## Crystals that contain tin: densities of states near the Fermi level

This table covers 10 crystals that contain tin. It gives their densities of states near the Fermi level, calculated with rev-vdW-DF2. The program was CP2K. Structures: relaxed first with r2SCAN+rVV10, a separate method. Unlike the other columns, the mean atomic mass follows from the formula.

```
crystal	structure	mean atomic mass (u)	DOS within 0.2 eV of the Fermi level (states/eV per atom)
Si2SnC3	P3m1	35.15	0.24
Si4Ge2SnC3	Imm2	41.23	0.16
WSnSe2S2	P3m1	87.44	0.26
Sn2TeSe3	P3m1	100.32	0.51
WSnSe4	P3m1	103.07	0.27
SnTeSe	P6_3mc	108.43	0.58
HfSnTe2Se2	P3m1	118.39	0.22
MoSnTe4	P3m1	120.84	0.65
WSnTe4	P3m1	135.49	0.55
ReSnTe4	P3m1	135.89	0.86
```

As a rule, the density of states near the Fermi level is higher where the mean atomic mass is higher. The rule is not strict. Not every pair fits. For HfSnTe2Se2 the mean atomic mass is 118.39 u and the density of states near the Fermi level is 0.22 states/eV per atom. For Sn2TeSe3 they are 100.32 u and 0.51 states/eV per atom. The density of states near the Fermi level of HfSnTe2Se2 is lower, although its mean atomic mass is higher.